# Films with (100) faces: surface energy, electron affinity, mean nearest-neighbour distance and ionisation energy

This entry collects surface energy, electron affinity, mean nearest-neighbour distance and ionisation energy for 9 films with (100) faces. None of the values is measured: I calculated all of them in the unnamed plane-wave code with PBE.

| crystal | crystal structure | film | surface energy (J/m²) | electron affinity (eV) | mean nearest-neighbour distance (Å) | ionisation energy (eV) |
|---|---|---|---|---|---|---|
| CoP2(100) | P2_1/c | 10.1 Å | 1.16 | 5.085 | 2.183 | 5.167 |
| ZrSO(100) | P4/nmm | 19.9 Å | 0.71 | 4.764 | 2.342 | 5.854 |
| CuAsS(100) | Pnma | 17.1 Å | 0.33 | 4.255 | 2.277 | 4.346 |
| MgCd3HgTe5(100) | Imm2 | 9.4 Å | 0.20 | 4.077 | 2.803 | 5.282 |
| HfTiO4(100) | C2/m | 10.3 Å | 0.87 | 3.678 | 1.947 | 6.040 |
| Sc3Al2N5(100) | C2/m | 6.9 Å | 1.70 | 3.031 | 1.997 | 4.512 |
| HfO2(100) | Pca2_1 | 13.2 Å | 1.14 | 2.842 | 2.022 | 7.005 |
| HfWO4(100) | Pmn2_1 | 4.5 Å | 1.59 | 2.715 | 1.962 | 2.740 |
| ZrO2(100) | P4_2/nmc | 16.3 Å | 1.09 | 2.247 | 2.059 | 5.671 |

The mean nearest-neighbour distance ranges from 1.947 Å for HfTiO4(100) to 2.803 Å for MgCd3HgTe5(100). I see a general tendency for the mean nearest-neighbour distance to be smaller in crystals whose surface energy is higher. The tendency does not hold for CoP2(100) and HfTiO4(100): with 1.16 J/m² the surface energy of CoP2(100) is higher than the 0.87 J/m² of HfTiO4(100), while the mean nearest-neighbour distance of CoP2(100), 2.183 Å, is larger than that of HfTiO4(100), 1.947 Å.